Table of band gaps for crystals of space group P-42m

For 10 crystals of space group P-42m, we calculated the band gaps with HSE06, using VASP 6.6.1, and collect the results in the following table. The crystal structures used here had been relaxed beforehand with PBEsol. Unlike the other columns, the mean atomic mass does not come from the calculations but simply from the formula. Whether all of these crystals can be made is not something these calculations show, and some exist only on paper.

```
crystal     mean atomic mass (u)  band gap (eV)
ZrHf3O8                    62.89            6.1
ScAlGa2N4                  33.43            3.9
Y2ScAlN4                   38.22            2.0
Zn4Te2SeS                  78.47            2.0
Li2AuAsO4                  43.72            1.7
TaNbCu6Te8                104.75            1.6
Mg3AsP                     35.76            1.5
Li2AuAsS4                  51.75            1.2
ZrHf2TiSe8                 93.99            1.0
Si14GeC                    29.86            0.8
```

In this table, the band gap and the mean atomic mass show no clear relation to each other.